**Comparing crystals of space group P-62m that contain arsenic by maximum atomic spin moment, formation energy and lattice parameter a**

Below you will find 8 crystals of space group P-62m that contain arsenic. Their maximum atomic spin moment, formation energy and lattice parameter a were calculated with PBE, and the unnamed code was the program used.

| crystal | max. spin moment of an atom (μB) | formation energy (eV/atom) | a (Å) |
|---|---|---|---|
| CrCoAs | 2.51 | −0.1494 | 6.07 |
| Mn3Ni3AsP2 | 2.59 | −0.4294 | 5.96 |
| Mn3Co3AsP2 | 2.84 | −0.4777 | 5.91 |
| Mn3Cu3AsP2 | 2.99 | −0.0699 | 6.25 |
| MnFeAs | 3.00 | −0.1983 | 6.36 |
| Mn3Ru3AsP2 | 3.44 | −0.3626 | 6.28 |
| CrCuAs | 3.46 | 0.0855 | 6.40 |
| Mn3Pd3AsP2 | 3.63 | −0.3195 | 6.48 |

One trend stands out: when the maximum atomic spin moment is larger, the lattice parameter a is in most cases larger too. Not every pair follows it. Compare Mn3Co3AsP2 and CrCoAs: the maximum atomic spin moment of Mn3Co3AsP2 is 2.84 μB, that of CrCoAs is 2.51 μB, but for the lattice parameter a we find 5.91 Å for Mn3Co3AsP2 and 6.07 Å for CrCoAs, so the lattice parameter a of Mn3Co3AsP2 is smaller. Looking down the column, Mn3Pd3AsP2 has the largest lattice parameter a in the table (6.48 Å), while Mn3Co3AsP2 has the smallest (5.91 Å).